Listed below are 8 chlorine-doped crystals that contain sulfur with their substitution energy, distance to the site's neighbours and maximum gap near the Fermi level. All values were calculated with PBE, using VASP.

| crystal | crystal structure | defect | substitution energy (eV) | mean distance to neighbours (Å) | max. gap near the Fermi level (eV) |
|---|---|---|---|---|---|
| Cs4SnS4 | P-43m | Cl-doped, cell of 36 atoms | -0.870 | 3.445 | 0.934 |
| PbS | rock salt | Cl-doped, cell of 32 atoms | -0.204 | 3.138 | 0.302 |
| Sb4Te3S3 | – | Cl-doped, sheet, cell of 20 atoms | -0.278 | 3.117 | 0.448 |
| Sn2SeS3 | R-3m | Cl-doped, cell of 24 atoms | -0.583 | 2.828 | 0.692 |
| MgPbSeS | R3m | Cl-doped, cell of 28 atoms | 0.278 | 2.699 | 0.773 |
| Zn3Se2S | P3m1 | Cl-doped, cell of 24 atoms | 1.109 | 2.625 | 1.179 |
| Zn4SeS3 | Amm2 | Cl-doped, cell of 32 atoms | 1.188 | 2.603 | 1.636 |
| ZnS | wurtzite | Cl-doped, cell of 36 atoms | 1.628 | 2.593 | 1.955 |

Cl-doped Cs4SnS4 has the largest distance to the site's neighbours in the table, at 3.445 Å, and Cl-doped ZnS the smallest, at 2.593 Å. On the whole, the substitution energy is lower where the distance to the site's neighbours is larger. Not every pair follows the tendency. Cl-doped PbS has a larger distance to the site's neighbours than Cl-doped Sn2SeS3 (3.138 Å and 2.828 Å), but its substitution energy is higher (-0.204 eV and -0.583 eV). Mean distance to the site's neighbours: 2.607 Å for the 3 crystals that contain zinc, 3.045 Å for the rest. The energies refer to neutral defects and to exchange of atoms with the pure elements.